## Table of mean nearest-neighbour distance and work function for films that contain copper

The table lists 6 films that contain copper with their mean nearest-neighbour distance and work function. We calculate all values with vdW-DF-C09 in SIESTA.

```
crystal          crystal structure                     film  mean nearest-neighbour distance (Å)  work function (eV)
Ni2Cu5(100)                   C2/m                    8.2 Å                               2.4495                 4.6
Ni2Cu3(001)                   Immm                    6.2 Å                               2.4530                 4.8
Li4Cd2CuAg(110)                  –   9 Å, Cu at the surface                               2.6420                 3.3
Ni2Cu2Au(001)                    –  12 Å, Au at the surface                               2.4675                 5.2
Ni2Cu2Ag(001)                    –  12 Å, Ag at the surface                               2.4615                 4.5
Ni2Cu2Rh(001)                    –  12 Å, Rh at the surface                               2.4733                 5.0
```

Li4Cd2CuAg(110) has the largest mean nearest-neighbour distance in the table, at 2.6420 Å. Ni2Cu5(100) has the smallest, at 2.4495 Å. The mean nearest-neighbour distance neither rises nor falls in any clear way with the work function here.